The band gap, elastic constant C11 and longitudinal speed of sound given here for 7 crystals with the half-Heusler structure were obtained by calculation, using LDA as implemented in GPAW 26.7.0.

| crystal | band gap (eV) | C11 (GPa) | longitudinal speed of sound (km/s) |
|---|---|---|---|
| LiHgP | 0.00 | 105 | 3.970 |
| YCdPb | 0.00 | 69 | 2.866 |
| ZrAlAu | 0.46 | 204 | 4.982 |
| HfAlAu | 0.66 | 213 | 4.521 |
| HfPdSi | 0.76 | 231 | 5.134 |
| TiAlAu | 0.77 | 199 | 5.147 |
| HfPtSi | 1.34 | 255 | 4.768 |

- The band gap and the elastic constant C11 tend to go together in this table: a larger band gap usually comes with a higher elastic constant C11.
- TiAlAu and HfAlAu go against this tendency. The band gap of TiAlAu (0.77 eV) is larger than that of HfAlAu (0.66 eV), yet its elastic constant C11 (199 GPa) is lower than the elastic constant C11 of HfAlAu (213 GPa).
- The series TiAlAu 0.77 eV, ZrAlAu 0.46 eV, HfAlAu 0.66 eV replaces one element by the next heavier member of its group each time. The band gap does not change in one direction throughout.